### Computed effective hole mass and band gap of crystals that contain sulfur

We calculated effective hole mass and band gap for 11 crystals that contain sulfur with PBEsol in GPAW, and the results are collected in the table below. All structures used here come from an earlier relaxation with r2SCAN. The mean atomic mass column is worked out from the formula and is not an output of the calculations.

\begin{tabular}{lrrrr}
\hline
crystal & structure & mean atomic mass (u) & hole mass (mₑ) & band gap (eV) \\
\hline
Pb2BiSb3S6O6 & P1 & 70.9 & 1.277 & 0.6 \\
Li2CdSnS4 & Pmn2\_1 & 46.7 & 0.766 & 1.9 \\
Sc2CuAgS4 & I-42m & 48.7 & 1.270 & 1.4 \\
AlCuSeS & P-4 & 50.4 & 0.531 & 1.3 \\
Hf2Sn2Te3Se4S & P1 & 110.4 & 0.719 & 0.5 \\
ZnS & P6\_3mc & 48.7 & 0.384 & 2.0 \\
ZnCd3S4 & Pm & 66.4 & 0.351 & 1.1 \\
Zn3Cd5Se4S4 & Cm & 75.1 & 0.233 & 0.7 \\
Zn6Se5S & Cm & 68.3 & 0.236 & 1.2 \\
Ca3SeS2 & P-6m2 & 43.9 & 0.684 & 1.8 \\
NaAgGeS3 & P2\_1 & 49.9 & 1.200 & 1.4 \\
\hline
\end{tabular}

We could not find any clear link between mean atomic mass and effective hole mass in these results. The mean atomic mass hardly differs between AlCuSeS (50.4 u) and NaAgGeS3 (49.9 u), while the effective hole mass clearly does (0.531 mₑ and 1.200 mₑ).